### Results for single layers: ionisation energy and minimum direct gap

The following table holds the ionisation energy and minimum direct gap of 9 single layers. All values come from calculations with PBE0@PBE in GPAW 26.7.0. We first relax all structures with rev-vdW-DF2 and then run the calculations on them.

```
crystal  ionisation energy (eV)  minimum direct gap (eV)
GeSe                       5.07                      2.2
WTe2                       5.23                      2.3
WSe2                       5.71                      2.9
WS2                        6.28                      3.1
WO2                        7.13                      3.3
GeSnO2                     6.58                      3.7
SnPbBr4                    7.41                      4.2
MoO3                       9.96                      4.8
BaSnF4                     6.76                      6.4
```

The table shows a tendency for the ionisation energy to increase with the minimum direct gap. A comparison of BaSnF4 and SnPbBr4 runs against this tendency. BaSnF4 has the larger minimum direct gap of the two (6.4 eV against 4.2 eV), while its ionisation energy (6.76 eV) is lower than that of SnPbBr4 (7.41 eV).